What follows are the calculated bulk modulus and elastic constant C13 of 7 crystals of space group I4/mmm that contain fluorine. The method was PBEsol, and the program was VASP.

```
crystal   bulk modulus (GPa)  C13 (GPa)
Na2MgF4                   59       32.3
Li3Cl2F                   29       16.6
K2MgF4                    51       28.0
Zn3Br4F2                  39       18.0
SrCa2F6                   83       49.0
Cs2HgF4                   34       25.9
Rb2MgF4                   46       25.0
```

At the top of the bulk modulus scale sits SrCa2F6, with 83 GPa. At the bottom sits Li3Cl2F, with 29 GPa. In most cases, the crystals with the higher elastic constant C13 also show the higher bulk modulus. Compare Cs2HgF4 with Zn3Br4F2. The elastic constant C13 is 25.9 GPa for Cs2HgF4 and 18.0 GPa for Zn3Br4F2. The bulk modulus is 34 GPa for Cs2HgF4 and 39 GPa for Zn3Br4F2. So Cs2HgF4 has the higher elastic constant C13 but the lower bulk modulus. The series Na2MgF4 59 GPa, K2MgF4 51 GPa, Rb2MgF4 46 GPa swaps one element for the next one down its group. Each swap lowers the bulk modulus.